Computed mean nearest-neighbour distance and in-plane Young's modulus across sheets that contain niobium

All values below come from SevenNet-l3i5 calculations in SevenNet and give the mean nearest-neighbour distance and in-plane Young's modulus of 8 sheets that contain niobium.

| crystal | mean nearest-neighbour distance (Å) | in-plane Young's modulus (N/m) |
|---|---|---|
| TaNb3S8 | 2.481 | 72.7 |
| NbSbC2 | 2.107 | 110.8 |
| NbTe2 | 2.820 | 30.7 |
| NbS2 | 2.493 | 72.0 |
| NbSe2 | 2.623 | 52.5 |
| TaNbS4 | 2.479 | 73.3 |
| Ta3NbS8 | 2.481 | 74.5 |
| NbSeS | 2.535 | 61.1 |

Crystals with a higher in-plane Young's modulus tend to have a smaller mean nearest-neighbour distance. Compare Ta3NbS8 with TaNbS4: the in-plane Young's modulus of Ta3NbS8 is higher at 74.5 N/m (against 73.3 N/m), but its mean nearest-neighbour distance of 2.481 Å is larger than the 2.479 Å of TaNbS4. The mean nearest-neighbour distance is largest for NbTe2, at 2.820 Å, and smallest for NbSbC2, at 2.107 Å.